The table lists the effective electron mass and minimum direct gap of 10 crystals that contain tin, calculated with PBEsol in SIESTA 5.4.2. Before the present calculations, each structure was relaxed with r2SCAN. The mean atomic mass is computed from the formula and is not an output of the calculations.

| crystal | structure | mean atomic mass (u) | electron mass (mₑ) | minimum direct gap (eV) |
|---|---|---|---|---|
| SiGe2SnO8 | Pmmm | 35.00 | 0.24 | 1.4 |
| SnCO4 | R-3m | 32.45 | 0.54 | 1.5 |
| NaInSnO4 | Pmc2_1 | 45.79 | 0.23 | 1.6 |
| Si4SnC5 | P3m1 | 29.11 | 0.35 | 2.3 |
| Hf2SiSnO8 | Cmm2 | 52.65 | 0.47 | 2.8 |
| HfSnO4 | P2_12_12 | 60.20 | 0.37 | 2.9 |
| Hf2SnO6 | P-3m1 | 63.52 | 0.57 | 3.0 |
| Ba2Zr3SnO9 | P4/mmm | 54.07 | 0.98 | 3.1 |
| Sr3HfSnO7 | I4mm | 56.00 | 0.43 | 3.2 |
| Sr2HfSnO6 | Fm-3m | 56.84 | 0.34 | 3.9 |

In general, a higher mean atomic mass goes with a larger minimum direct gap in this table. Compare SiGe2SnO8 and Si4SnC5: the mean atomic mass is 35.00 u for SiGe2SnO8 and 29.11 u for Si4SnC5, so SiGe2SnO8 has the higher mean atomic mass. Its minimum direct gap is nevertheless smaller, at 1.4 eV against 2.3 eV. Crystals that contain hafnium, 5 in total, average 3.2 eV in minimum direct gap, compared with 2.0 eV for the remaining ones.